The change in volume per atom, density of states near the Fermi level and substitution energy of tungsten-doped crystals

We computed the change in volume per atom, density of states near the Fermi level and substitution energy of 10 tungsten-doped crystals at the r2SCAN level in VASP 6.6.1, and the table gathers the values.

```
crystal    crystal structure                     defect  change in volume (%)  DOS within 0.4 eV of the Fermi level (states/eV per atom)  substitution energy (eV)
Ta3Nb                  Fm-3m  W-doped, cell of 32 atoms                 -0.41                                                       1.21                     -0.16
TaCo2            cubic Laves  W-doped, cell of 24 atoms                  2.32                                                       1.04                      0.51
ZrAl                 WC type  W-doped, cell of 36 atoms                 -1.14                                                       0.91                      0.60
Lu8Te                  P-62m  W-doped, cell of 27 atoms                 -2.62                                                       0.86                      2.46
VO2                 P4_2/mnm  W-doped, cell of 24 atoms                  3.37                                                       0.35                      0.59
TaNbC2                  R-3m  W-doped, cell of 28 atoms                 -0.55                                                       0.33                      1.88
Zr2Hf2CN3               R-3m  W-doped, cell of 32 atoms                 -1.03                                                       0.25                      3.98
Hf5NbC6                P-3m1  W-doped, cell of 48 atoms                 -0.43                                                       0.19                      1.58
TiC                rock salt  W-doped, cell of 32 atoms                 -0.07                                                       0.18                      1.15
TaNb2N3                 Amm2  W-doped, cell of 30 atoms                 -0.47                                                       0.08                      1.76
```

At the top end of the change in volume per atom values sits W-doped VO2 with 3.37 %. At the bottom end is W-doped Lu8Te with -2.62 %. On the whole, the substitution energy falls as the change in volume per atom rises. W-doped TaNb2N3 and W-doped ZrAl run against this pattern. W-doped TaNb2N3 has the larger change in volume per atom (-0.47 % vs. -1.14 %), and still its substitution energy, 1.76 eV, is higher than the 0.60 eV found for W-doped ZrAl. We treat the defects as neutral and take their energies with respect to exchanging atoms with the pure elements.